### Gap between filled and empty levels and maximum atomic spin moment of nitrogen vacancies: Calculated Values

The table lists the gap between filled and empty levels and maximum atomic spin moment of 13 nitrogen vacancies, calculated with PBE in SIESTA. Structures come from a prior relaxation with PBEsol.

\begin{tabular}{lrrrr}
\hline
crystal & crystal structure & defect & gap between filled and empty levels (eV) & max. spin moment of an atom (μB) \\
\hline
ScAl5N6 & Cm & N vacancy (site 1 of 6), cell of 35 atoms & 0.00 & 0.30 \\
GaAl3N4 & P-43m & N vacancy, cell of 31 atoms & 0.00 & 0.23 \\
MgSiN2 & I-42d & N vacancy, cell of 31 atoms & 0.00 & 0.25 \\
Al2InN3 & P3m1 & N vacancy (site 3 of 6), cell of 35 atoms & 0.00 & 0.25 \\
Si3Ge3N8 & P-6 & N vacancy (next to 3 Si), cell of 27 atoms & 0.00 & 0.20 \\
Y2AlN3 & R3 & N vacancy (next to 1 Al and 3 Y), cell of 23 atoms & 0.00 & 0.17 \\
ZrHf2Si3N8 & P1 & N vacancy (site 8 of 8), cell of 27 atoms & 0.05 & 0.27 \\
SiGe5N8 & Pm & N vacancy (site 2 of 8), cell of 27 atoms & 0.14 & 0.24 \\
Hf3Ge3N8 & R3 & N vacancy (next to 1 Ge and 2 Hf), cell of 27 atoms & 0.15 & 0.33 \\
AlN & wurtzite & N vacancy, cell of 47 atoms & 0.24 & 0.29 \\
AlB5N6 & R3 & N vacancy (site 1 of 4), cell of 47 atoms & 0.30 & 0.57 \\
Si3N4 & P31c & N vacancy (site 1 of 4), cell of 27 atoms & 0.45 & 0.35 \\
Si2N2O & Cmc2\_1 & N vacancy, cell of 29 atoms & 0.71 & 0.34 \\
\hline
\end{tabular}

The largest maximum atomic spin moment in the table belongs to the N vacancy in AlB5N6, at 0.57 μB, and the smallest to the N vacancy in Y2AlN3, at 0.17 μB. In most pairs, the crystal with the larger gap between filled and empty levels also has the larger maximum atomic spin moment. The N vacancy in SiGe5N8 and the N vacancy in ScAl5N6 run against this tendency: the N vacancy in SiGe5N8 has the larger gap between filled and empty levels (0.14 eV against 0.00 eV), yet its maximum atomic spin moment is smaller, 0.24 μB against 0.30 μB.